### Calculated values of mean nearest-neighbour distance and lattice parameter b for crystals of space group P1

For 12 crystals of space group P1, the following table gives the mean nearest-neighbour distance and lattice parameter b. These values come from calculations with CHGNet 0.3.0, carried out in the chgnet package. While the other values are calculated, the mean atomic mass simply follows from the chemical formula of each crystal. Whether all of these crystals can be made is not something calculations of this kind can show, and a number of them exist only on paper.

```
crystal,mean atomic mass (u),mean nearest-neighbour distance (Å),b (Å)
TaV3O10,35.27,1.771,5.43
NbVZnCdO7,39.42,1.850,5.46
Zr2HfTiO8,44.73,2.002,5.15
Zr2N2O,45.29,2.107,5.56
Sc2AlIn3N6,45.45,2.037,6.05
Zr3WO8,48.79,2.105,5.22
Ta3VO10,53.84,1.867,5.54
Zr3HfS8,59.05,2.590,6.56
Al5GaSb2As4,62.32,2.514,7.21
Hf3WO8,70.61,2.075,5.14
ZnCu2SnTe3S,90.76,2.461,6.08
Pt8SeS7,116.50,2.337,6.57
```

The mean nearest-neighbour distance ranges from 1.771 Å for TaV3O10 up to 2.590 Å for Zr3HfS8, so these two crystals mark the smallest and the largest mean nearest-neighbour distance in the table. If we order the crystals by mean nearest-neighbour distance, we see that those with a larger mean nearest-neighbour distance mostly also have a higher mean atomic mass, though not in every case. Zr2N2O and Ta3VO10 run against this tendency. Zr2N2O has the larger mean nearest-neighbour distance (2.107 Å against 1.867 Å), while its mean atomic mass of 45.29 u is lower than the 53.84 u of Ta3VO10.